**Calculated lattice parameters a of crystals of space group F-43m that contain oxygen**

Below are 16 crystals of space group F-43m that contain oxygen with their lattice parameters a. The values come from MACE-MPA-0+D3(BJ) calculations run in MACE 0.3.16. The mean atomic mass comes from the formula alone, not from the calculations.

| crystal | mean atomic mass (u) | a (Å) |
|---|---|---|
| CaSO4 | 22.69 | 8.48 |
| CaTaVO6 | 40.88 | 7.71 |
| KNaNbBiO6 | 46.00 | 8.22 |
| CsClO4 | 38.73 | 7.96 |
| SrEuZrHfO6 | 60.53 | 8.29 |
| ZnSO4 | 26.91 | 7.88 |
| ZnTeO4 | 42.83 | 8.73 |
| SrLaNbZnO6 | 48.08 | 8.03 |
| HfSiO4 | 45.10 | 8.23 |
| MgGa4CdO8 | 38.83 | 8.54 |
| MgZnGa4O8 | 35.47 | 8.40 |
| Mg4TiSiO8 | 21.51 | 8.26 |
| BaCaHfTiO6 | 49.98 | 8.07 |
| LaTiAlSnO6 | 42.85 | 7.71 |
| BaCaHfSnO6 | 57.06 | 8.23 |
| CaTaNbO6 | 45.55 | 7.93 |

Taken as a group, the 3 crystals that contain magnesium have a mean lattice parameter a of 8.40 Å. The remaining crystals have a mean of 8.11 Å. The lattice parameter a does not follow the mean atomic mass in any consistent way here.